### Computed volume per atom and transverse speed of sound for crystals that contain gallium

I've put the volume per atom and transverse speed of sound of 15 crystals that contain gallium into the table below. The figures come from PET-MAD-S 1.6 calculations run in UPET. The mean atomic mass follows from the formula alone and needs no calculation of this kind.

| crystal | volume per atom (Å³) | transverse speed of sound (km/s) | mean atomic mass (u) |
|---|---|---|---|
| Zn2GaIn3Te8 (C2) | 33.2 | 1.80 | 111.84 |
| Al2GaIn5Sb8 (Imm2) | 32.8 | 2.04 | 104.49 |
| GaInSb2 (P3m1) | 32.0 | 2.10 | 107.02 |
| AlGa3In2Sb6 (P3m1) | 31.0 | 2.15 | 99.70 |
| AlGa3Bi3P (Cm) | 28.9 | 2.08 | 111.76 |
| Ga2In4Sb3AsP2 (P1) | 28.4 | 2.29 | 91.74 |
| Ga2In2SbAs3 (R3m) | 27.1 | 2.30 | 89.45 |
| GaTlAsP (Pmm2) | 25.1 | 2.22 | 95.00 |
| AlGaAg2Se4 (I-4) | 24.7 | 1.84 | 78.54 |
| GaAlAs2 (Pmn2_1) | 22.9 | 2.99 | 61.64 |
| GaSe (rock salt) | 20.4 | 2.09 | 74.35 |
| Al5Ga2InAs6N2 (Pm) | 19.6 | 3.25 | 54.17 |
| GaP (Pa-3) | 18.8 | 3.67 | 50.35 |
| Ga2InAsN2 (Imm2) | 16.0 | 2.63 | 59.53 |
| YSc2AlGaN5 (Cm) | 11.2 | 4.49 | 34.56 |

The table suggests that the mean atomic mass tends to be lower in crystals whose transverse speed of sound is higher, at least as a rule. GaInSb2 has a higher transverse speed of sound than AlGaAg2Se4 (2.10 km/s against 1.84 km/s), but its mean atomic mass, 107.02 u, is higher than that of AlGaAg2Se4, 78.54 u. With a transverse speed of sound of 2.10 km/s, GaInSb2 is very close to GaSe at 2.09 km/s. Their mean atomic mass is another matter, at 107.02 u and 74.35 u respectively.